**Maximum shift of a host atom, defect formation energy and outward shift of the neighbours of point defects in crystals that contain nitrogen**

For 10 point defects in crystals that contain nitrogen, the maximum shift of a host atom, defect formation energy and outward shift of the neighbours were calculated with SevenNet-0+D3(BJ) using SevenNet 0.13.0 and are given below.

| crystal | crystal structure | defect | max. shift of a host atom (Å) | defect formation energy (eV) | mean outward shift of neighbours (Å) |
|---|---|---|---|---|---|
| NaTaN2 | R-3m | N vacancy, cell of 27 atoms | 0.180 | 2.8 | 0.176 |
| TiBrN | Pmmn | Br vacancy, cell of 23 atoms | 0.185 | 2.4 | 0.107 |
| Hf3N4 | I-43d | N vacancy, cell of 27 atoms | 0.186 | 2.7 | -0.007 |
| YSc2In3N6 | P3m1 | Sc vacancy (site 1 of 2), cell of 35 atoms | 0.190 | 6.4 | 0.175 |
| Y3Sc4N7 | C2/m | Y vacancy (site 1 of 2), cell of 41 atoms | 0.217 | 6.9 | 0.146 |
| Al2GaInN4 | Cm | Ga vacancy (site 1 of 2), cell of 31 atoms | 0.286 | 7.5 | 0.229 |
| Si3Ge3N8 | P3 | Ge vacancy (site 1 of 2), cell of 27 atoms | 0.333 | 8.8 | 0.046 |
| AlIn3N4 | P-43m | N vacancy, cell of 31 atoms | 0.342 | 2.0 | 0.004 |
| Si2GeSn3N8 | C2 | Si-on-Sn antisite (site 2 of 2), cell of 28 atoms | 0.370 | -3.1 | -0.273 |
| Li3N | P6/mmm | Li vacancy (6-fold site), cell of 31 atoms | 0.457 | 0.5 | -0.175 |

With 8.8 eV, the defect formation energy of the Ge vacancy in Si3Ge3N8 is the highest in the table. That of the Si-on-Sn antisite in Si2GeSn3N8, -3.1 eV, is the lowest. As a rule, crystals whose outward shift of the neighbours is larger also have a higher defect formation energy. The tendency is not followed by the N vacancy in NaTaN2 and the Ge vacancy in Si3Ge3N8. Although the outward shift of the neighbours of the N vacancy in NaTaN2 is larger (0.176 Å against 0.046 Å), its defect formation energy is lower than that of the Ge vacancy in Si3Ge3N8 (2.8 eV against 8.8 eV). The defects are neutral, and their energies refer to atoms exchanged with the pure elements.